Films with (0001) faces: band gap, ionisation energy and electron affinity

The band gap, ionisation energy and electron affinity given here for 6 films with (0001) faces are calculated values, obtained with LDA in VASP 6.6.1. Prior to these calculations, the structures were relaxed with PBEsol.

| crystal | crystal structure | film | band gap (eV) | ionisation energy (eV) | electron affinity (eV) |
|---|---|---|---|---|---|
| Sn3N4(0001) | P6_3/m | 6.9 Å | 0.198 | 5.5 | 5.3 |
| Si3N4(0001) | P6_3/m | 5.8 Å | 2.297 | 6.5 | 4.2 |
| Ti3Zn2O8(0001) | R-3m | 4.7 Å | 2.495 | 6.8 | 4.3 |
| GeO2(0001) | P3_221 | 9.5 Å | 3.390 | 8.6 | 5.2 |
| Al2O3(0001) | P3_121 | 11.0 Å | 3.450 | 7.3 | 3.9 |
| LiNbO3(0001) | R-3 | 14.2 Å | 3.934 | 7.1 | 3.1 |

As a rule, crystals whose band gap is larger have a smaller electron affinity. An exception is formed by GeO2(0001) and Si3N4(0001): GeO2(0001) has the larger band gap (3.390 eV against 2.297 eV), yet its electron affinity is larger (5.2 eV against 4.2 eV). Although the band gap is almost equal for GeO2(0001) (3.390 eV) and Al2O3(0001) (3.450 eV), the electron affinity differs markedly, being 5.2 eV and 3.9 eV respectively.